For 13 crystals that contain zinc, the formation energy, Debye temperature and density were obtained from SevenNet-l3i5 calculations carried out with SevenNet, and the results are collected in the following table. The mean atomic mass given in the table is derived from the composition rather than from the calculations.

| crystal | structure | formation energy (eV/atom) | elastic Debye temperature (K) | density (g/cm³) | mean atomic mass (u) |
|---|---|---|---|---|---|
| ZnHg5Te3Se3 | Cm | -0.23 | 132.27 | 7.16 | 140.7 |
| SrZnAlSi2 | P3m1 | -0.24 | 287.30 | 3.44 | 47.2 |
| Zn2Cd3Te5 | R3m | -0.46 | 167.29 | 5.46 | 110.6 |
| ZnCdHgSe3 | Imm2 | -0.50 | 176.05 | 6.07 | 102.5 |
| Zn2Cd2Te2SeS | Amm2 | -0.55 | 195.23 | 5.23 | 90.2 |
| Zn6Se5S | R3 | -0.72 | 251.20 | 4.90 | 68.3 |
| Na2ZnTe2 | P2_1/c | -0.76 | 146.11 | 3.97 | 73.3 |
| Mg2Zn4CdSnO8 | P1 | -1.58 | 281.43 | 5.10 | 41.8 |
| Mg2ZnHgO4 | P4mm | -1.60 | 329.24 | 6.65 | 47.3 |
| Zn6Al3GaO12 | Cm | -1.95 | 471.36 | 5.01 | 33.4 |
| ZnAlInO4 | Imma | -2.01 | 529.18 | 5.58 | 38.7 |
| Sc2Zn3O6 | R3m | -2.33 | 476.52 | 4.58 | 34.7 |
| ZnAl2O4 | spinel | -2.63 | 719.99 | 4.45 | 26.2 |

As a rule, those crystals whose Debye temperature is higher have a mean atomic mass that is lower. An exception is ZnCdHgSe3 compared with Na2ZnTe2. Its Debye temperature is higher: 176.05 K versus 146.11 K. Its mean atomic mass is higher: 102.5 u versus 73.3 u. Among the crystals in the table, ZnAl2O4 has the highest Debye temperature, at 719.99 K, while ZnHg5Te3Se3 has the lowest, at 132.27 K. Splitting the table into the 6 crystals that contain oxygen and the remainder gives mean Debye temperatures of 467.95 K and 193.64 K, respectively.